For 15 crystals of space group I4/mmm, we calculated the density, basal-plane Drude plasma energy, volume per atom and density of states near the Fermi level with r2SCAN, using the unnamed code. The results are collected in the table that follows.

| crystal | density (g/cm³) | basal-plane Drude plasma energy (eV) | volume per atom (Å³) | DOS within 0.2 eV of the Fermi level (states/eV per atom) |
|---|---|---|---|---|
| ZrF2 | 5.636 | 2.32 | 12.69 | 0.663 |
| AgPt2 | 17.371 | 6.72 | 15.87 | 1.105 |
| TiAl4Cu | 3.287 | 4.03 | 18.47 | 0.813 |
| W2Mo3 | 13.834 | 7.87 | 15.74 | 0.494 |
| Ta2NbC3 | 12.172 | 8.13 | 11.16 | 0.269 |
| LaN2 | 6.390 | 4.67 | 14.46 | 0.628 |
| LaAu2Ge2 | 10.752 | 4.74 | 20.94 | 0.275 |
| CuPt2 | 17.854 | 7.31 | 14.07 | 1.154 |
| LuNi2B2C | 8.675 | 4.88 | 10.40 | 0.473 |
| Ti3Cu2 | 6.101 | 4.21 | 14.73 | 1.042 |
| ScCu3 | 7.049 | 5.58 | 13.88 | 0.406 |
| Cu3Sn | 9.177 | 7.80 | 13.99 | 0.223 |
| V3Cu2 | 7.411 | 4.34 | 12.54 | 0.700 |
| ZrH2 | 5.637 | 3.68 | 9.16 | 0.197 |
| AuPt2 | 20.317 | 6.64 | 16.00 | 1.196 |

- The highest basal-plane Drude plasma energy belongs to Ta2NbC3 (8.13 eV), while ZrF2 has the lowest (2.32 eV).
- The basal-plane Drude plasma energy and the density are broadly linked, in that crystals with a higher basal-plane Drude plasma energy mostly show a higher density.
- The tendency does not hold everywhere. Compared with AuPt2, Ta2NbC3 has a higher basal-plane Drude plasma energy (8.13 eV against 6.64 eV) but a lower density (12.172 g/cm³ against 20.317 g/cm³).
- W2Mo3 and CuPt2 also go against the trend. Although W2Mo3 has the higher basal-plane Drude plasma energy of the two (7.87 eV versus 7.31 eV), the density of W2Mo3 is lower: 13.834 g/cm³, compared with 17.854 g/cm³ for CuPt2.
- In the series CuPt2 7.31 eV, AgPt2 6.72 eV, AuPt2 6.64 eV, only one element changes, moving down a group of the periodic table, and the basal-plane Drude plasma energy falls at every step.